Calculated defect formation energy, maximum gap near the Fermi level and maximum shift of a host atom of point defects in crystals that contain indium

For 11 point defects in crystals that contain indium, the defect formation energy, maximum gap near the Fermi level and maximum shift of a host atom listed here were obtained from calculations with r2SCAN, carried out in VASP 6.6.1.

\begin{tabular}{lrrrrr}
\hline
crystal & crystal structure & defect & defect formation energy (eV) & max. gap near the Fermi level (eV) & max. shift of a host atom (Å) \\
\hline
AlGaIn2O6 & Cm & O vacancy (site 2 of 6), cell of 29 atoms & 4.09 & 2.04 & 0.855 \\
ScAlInN3 & P3m1 & N interstitial, cell of 49 atoms & 2.72 & 0.82 & 0.740 \\
Al2InSb3 & Imm2 & In vacancy, cell of 29 atoms & 3.01 & 1.02 & 0.467 \\
Al3In2Sb3P2 & R3m & O interstitial, cell of 31 atoms & -3.23 & 0.22 & 0.444 \\
In4SbP3 & P-43m & Sb-on-P antisite, cell of 32 atoms & 0.34 & 0.34 & 0.199 \\
Al2InN3 & Cmc2\_1 & N vacancy (next to 3 Al and 1 In), cell of 23 atoms & 5.05 & 1.76 & 0.190 \\
GaInAs2 & P-4m2 & In-on-Ga antisite, cell of 32 atoms & 0.08 & 0.35 & 0.142 \\
InAlSb2 & P3m1 & In-on-Al antisite, cell of 36 atoms & -0.02 & 0.83 & 0.126 \\
AlInP2 & P-4m2 & P-on-In antisite, cell of 32 atoms & 2.76 & 0.71 & 0.098 \\
Al4InN5 & R-3m & Al vacancy (site 2 of 2), cell of 39 atoms & 8.37 & 2.97 & 0.090 \\
Sc5InN6 & P-3m1 & N vacancy (site 1 of 3), cell of 47 atoms & 4.10 & 0.24 & 0.079 \\
\hline
\end{tabular}

Of the crystals in the table, the O vacancy in AlGaIn2O6 has the largest maximum shift of a host atom, at 0.855 Å, and the N vacancy in Sc5InN6 the smallest, at 0.079 Å. No clear relation between the defect formation energy and the maximum shift of a host atom can be discerned in this table. With respect to defect formation energy, the N interstitial in ScAlInN3 and the P-on-In antisite in AlInP2 are almost alike, at 2.72 eV and 2.76 eV. With respect to maximum shift of a host atom, they are not: 0.740 Å against 0.098 Å. Defect energies are stated for neutral defects, with atoms exchanged with the pure elements.